Table of mean nearest-neighbour distance and transverse speed of sound for crystals that contain tungsten

Listed below are 9 crystals that contain tungsten with their mean nearest-neighbour distance and transverse speed of sound. The values were calculated in UPET at the PET-OMat-S level.

```
crystal	mean nearest-neighbour distance (Å)	transverse speed of sound (km/s)
TaW5 (Cmmm)	2.75	2.54
Ru3WSi2 (P4/mmm)	2.54	3.33
Ta3Nb2WC6 (P-62m)	2.25	3.40
ReW2S6O3 (Cmmm)	2.14	3.47
HfWO4 (P4/mmm)	2.19	3.50
Hf2TaW2C5 (C2/m)	2.20	3.51
Ta8NbWC10 (P2/m)	2.23	3.55
V3WSi2C2 (P3m1)	2.18	4.01
Al10WMo (P321)	2.76	4.52
```

The mean nearest-neighbour distance ranged from 2.14 Å for ReW2S6O3 to 2.76 Å for Al10WMo. The transverse speeds of sound did not follow the mean nearest-neighbour distances in any clear way. TaW5 and Al10WMo had nearly the same mean nearest-neighbour distance, 2.75 Å and 2.76 Å, but clearly different transverse speeds of sound, 2.54 km/s and 4.52 km/s.